**Crystals with the spinel structure that contain sulfur and their lattice parameter a, band gap and formation energy**

For 9 crystals with the spinel structure that contain sulfur, the lattice parameter a, band gap and formation energy were calculated with PBE, using VASP. The results are given in the following table.

| crystal | a (Å) | band gap (eV) | formation energy (eV/atom) |
|---|---|---|---|
| CaCr2S4 | 10.551 | 1.283 | -1.010 |
| La2CdS4 | 11.778 | 1.143 | -1.658 |
| Y2CdS4 | 11.291 | 1.125 | -1.686 |
| Sc2CdS4 | 10.828 | 0.948 | -1.560 |
| Cr2CdS4 | 10.315 | 0.507 | -0.704 |
| CuIr2S4 | 9.931 | 0.000 | -0.368 |
| Co2CuS4 | 9.479 | 0.000 | -0.423 |
| Mn2ZnS4 | 9.795 | 0.000 | -0.604 |
| Cr2CuS4 | 9.846 | 0.000 | -0.637 |

In the series Sc2CdS4 0.948 eV, Y2CdS4 1.125 eV, La2CdS4 1.143 eV, where a single element was replaced by the next one down its group, the band gap rose at each step. The lattice parameter a and the band gap tended to rise together: where the lattice parameter a was larger, the band gap was usually larger as well. A comparison of Y2CdS4 and CaCr2S4 gave a contrary result: Y2CdS4 had a larger lattice parameter a (11.291 Å, against 10.551 Å for CaCr2S4), but its band gap was smaller (1.125 eV, against 1.283 eV). The 3 crystals that contain copper had a mean band gap of 0.000 eV, against 0.834 eV for the others.

PBE commonly yields band gaps smaller than the measured ones.